## Table of mean nearest-neighbour distance and density: crystals of two elements

Values: mean nearest-neighbour distance and density of 12 crystals of two elements, obtained from vdW-DF-C09 calculations run in SIESTA. Unlike the other columns, the mean atomic mass is fixed by the formula.

| crystal | structure | mean nearest-neighbour distance (Å) | mean atomic mass (u) | density (g/cm³) |
|---|---|---|---|---|
| TiO2 | Pa-3 | 1.9820 | 26.62 | 4.6 |
| CrCl3 | R-3 | 2.3298 | 39.59 | 3.1 |
| TiSe | NiAs type | 2.5995 | 63.42 | 6.2 |
| GeS | wurtzite | 2.5539 | 52.34 | 3.5 |
| ZrS2 | CdI2 type | 2.5578 | 51.78 | 4.0 |
| Na2O | Pn-3m | 2.1732 | 20.66 | 1.6 |
| La4Bi3 | I-43d | 3.2578 | 168.94 | 8.4 |
| PdSn4 | Ccce | 2.8150 | 116.25 | 7.9 |
| MoS3 | Imma | 2.2678 | 48.03 | 4.3 |
| In2O3 | P-3m1 | 2.1750 | 55.53 | 7.4 |
| InSe | R3m | 2.6739 | 96.90 | 5.5 |
| Zr5Si3 | P6_3/mcm | 2.7357 | 67.55 | 5.9 |

Of all entries, La4Bi3 has the largest mean nearest-neighbour distance, at 3.2578 Å, while TiO2 has the smallest, at 1.9820 Å. Crystals with a larger mean nearest-neighbour distance mostly have a higher mean atomic mass as well. Compare CrCl3 and In2O3: the mean nearest-neighbour distance is 2.3298 Å against 2.1750 Å, so larger for CrCl3, but the mean atomic mass of CrCl3, 39.59 u, is lower than the 55.53 u of In2O3.